Computed band gap and effective electron mass for crystals that contain zinc

We calculated the band gap and effective electron mass of 11 crystals that contain zinc with PW91 in GPAW, and the results are listed below. For the geometry, we relied on structures that had already been relaxed with PBEsol.

```
crystal       structure  band gap (eV)  electron mass (mₑ)
Mg2Zn2TeSe3         R3m          0.498                0.12
Zn2Cd2GeSnO8       Pmm2          0.681                0.17
Mg2Zn2Te3Se         R3m          0.701                0.12
ZnCdGeO4           Pmma          0.789                0.18
Sr2ZnN2          I4/mmm          0.855                0.34
Zn2Cd2SeS3           Cm          1.137                0.13
Zn2Cd2SeS3         Fmm2          1.236                0.13
ZnS              P6_3mc          2.231                0.18
MgZnGe2O6            R3          3.023                0.28
ZnCdC2O6            R32          3.247                0.75
ZnCdC2O6            R-3          3.341                0.75
```

The band gap and the effective electron mass mostly go up together in this table: a larger band gap usually comes with a larger effective electron mass. Zn2Cd2SeS3 (Fmm2) goes against this: its band gap is larger than that of ZnCdGeO4 (1.236 eV against 0.789 eV), yet its effective electron mass is smaller (0.13 mₑ against 0.18 mₑ). If we split the table, the 5 crystals that contain oxygen come to a mean effective electron mass of 0.43 mₑ, against 0.17 mₑ for all others. Keep in mind that PW91 usually gives band gaps smaller than those measured.